# Table of density of states near the Fermi level and distance to the site's neighbours for point defects in crystals that contain ruthenium

The table below lists 8 point defects in crystals that contain ruthenium with their density of states near the Fermi level and distance to the site's neighbours, all calculated with LDA in Quantum ESPRESSO.

```
crystal   crystal structure                                            defect  DOS within 0.4 eV of the Fermi level (states/eV per atom)  mean distance to neighbours (Å)
NbRu3            Cu3Au type                                            25% Zr                                                       1.09                             2.77
PtRu3                 P-6m2  16.7% Ag, −1% biaxial strain in the (0001) plane                                                       1.04                             2.76
Cu2Ru3Mo              P-6m2                                          16.7% Au                                                       0.94                             2.74
Ru5Mo                 P-6m2                                             5% Co                                                       0.92                             2.62
RhRu9                 P-6m2                                          11.1% Pd                                                       0.89                             2.70
AlRu              CsCl type                        Au-doped, cell of 32 atoms                                                       0.77                             2.59
TiRu              CsCl type                                            25% Zn                                                       0.60                             2.60
NbAlRu2              P4/mmm                                            25% Ga                                                       0.31                             2.62
```

The extremes of the distance to the site's neighbours are NbRu3 with 25% Zr at 2.77 Å and Au-doped AlRu at 2.59 Å. There is a tendency for the distance to the site's neighbours to be larger where the density of states near the Fermi level is higher. An exception to this is Au-doped AlRu compared with NbAlRu2 with 25% Ga. Its density of states near the Fermi level is higher (0.77 states/eV per atom against 0.31 states/eV per atom), and still its distance to the site's neighbours (2.59 Å) is smaller than that of NbAlRu2 with 25% Ga (2.62 Å).